**Debye temperatures of crystals that contain tungsten**

The table lists 10 crystals that contain tungsten together with their Debye temperatures, as calculated with PBEsol in the unnamed code. The mean atomic mass in the table follows from the formula alone, so no calculation was needed for it.

```
crystal            elastic Debye temperature (K)  mean atomic mass (u)
TaW (Cmmm)                                   278                   182
W2S3O3 (C2/m)                                293                    64
TiTaAlW (F-43m)                              301                   110
WN (wurtzite)                                342                    99
HfWSi (Ima2)                                 381                   130
TiRuWC (P6_3mc)                              408                    86
W2C (Pnnm)                                   469                   127
TaWSi2C4 (P3m1)                              482                    59
Al5CuRuW (P4/mmm)                            514                    60
VWB4 (Pmmm)                                  759                    46
```

Where the Debye temperature is higher, the mean atomic mass is usually lower. A case that breaks the pattern is W2C next to W2S3O3. Its Debye temperature is higher, 469 K compared with 293 K, and still its mean atomic mass is higher, 127 u compared with 64 u.